Density and volume per atom of crystals that contain niobium, calculated values

The table lists the density and volume per atom of 20 crystals that contain niobium, calculated with PBE in the unnamed plane-wave code. Mean atomic mass is included as a quantity fixed by the formula, independent of the calculations.

```
crystal           structure  density (g/cm³)  volume per atom (Å³)  mean atomic mass (u)
Mg6NbSi                Amm2             2.77                 19.98                    33
NbC4                 P6/mmm             3.42                 13.67                    28
NbNiS4                P-3m1             3.73                 20.74                    47
Na2Nb2O              P4/mmm             4.30                 19.14                    50
Sc4Nb3C               P-43m             4.96                 19.70                    59
Nb2B3C               P4/mmm             4.97                 12.83                    38
Nb2SiO3                Amm2             5.13                 14.12                    44
Nb2SnSe               P-4m2             5.48                 29.04                    96
NbB3             Cu3Au type             5.71                  9.11                    31
NbSi              rock salt             5.89                 17.05                    60
Nb3Te2HC4             P-4m2             5.93                 16.33                    58
Nb2SiO2              I4/mmm             6.22                 13.13                    49
NbB2                 P6/mmm             6.83                  9.28                    38
Nb2As          antifluorite             7.56                 19.08                    87
ZrNbGe2              I4/mmm             7.65                 17.87                    82
NbMn              NiAs type             7.74                 15.87                    74
NbAs                WC type             7.84                 17.77                    84
NbN               rock salt             8.22                 10.81                    53
ZrTa3Nb               Pm-3m            10.77                 22.41                   145
NbPdRe3    cubic perovskite            12.69                 19.84                   152
```

Density and mean atomic mass broadly go together in this set, with a higher density usually matched by a higher mean atomic mass. NbN and Nb2SnSe run against this tendency. The density of NbN is higher (8.22 g/cm³ against 5.48 g/cm³), yet its mean atomic mass is lower (53 u against 96 u). Density is the mean atomic mass divided by the volume per atom. For Nb2SnSe, the heavier atoms are outweighed by a larger volume per atom, 29.04 Å³ compared with 10.81 Å³ for NbN, and Nb2SnSe is therefore the less dense crystal.